## Table of Poisson's ratio, minimum optical phonon frequency and maximum zone-centre phonon frequency without LO shift for crystals that contain copper

The following table gathers 8 crystals that contain copper, together with their Poisson's ratio, minimum optical phonon frequency and maximum zone-centre phonon frequency without LO shift as calculated at the PBE level in VASP.

| crystal | structure | Poisson's ratio | min. optical phonon at Γ (cm⁻¹) | max. phonon at Γ, no LO shift (cm⁻¹) |
|---|---|---|---|---|
| SrCuSb | half-Heusler | 0.38 | 107.55 | 148.55 |
| CuIrW2 | Pmm2 | 0.33 | 80.95 | 223.11 |
| TiTaCu2 | Heusler | 0.41 | 124.39 | 223.55 |
| Zn2NiCu | Pmmm | 0.36 | 130.36 | 230.74 |
| Al2CuAg2 | Immm | 0.32 | 73.50 | 268.66 |
| CuRu3 | P-6m2 | 0.29 | 99.02 | 279.13 |
| Al2CoCu | Heusler | 0.31 | 151.88 | 315.25 |
| MnAlCoCu | P4mm | 0.30 | 168.13 | 325.79 |

Of all the crystals here, TiTaCu2 has the highest Poisson's ratio (0.41), while CuRu3 has the lowest (0.29). As a rule, though not without exceptions, the crystals whose Poisson's ratio is higher are those whose maximum zone-centre phonon frequency without LO shift is lower. You can see an exception in TiTaCu2 and SrCuSb: TiTaCu2 has the higher Poisson's ratio of the two, 0.41 compared with 0.38, and still its maximum zone-centre phonon frequency without LO shift (223.55 cm⁻¹) is higher than that of SrCuSb (148.55 cm⁻¹). Grouping the crystals gives the following means for the Poisson's ratio: 0.31 for the 3 that contain aluminium, and 0.35 for the remainder.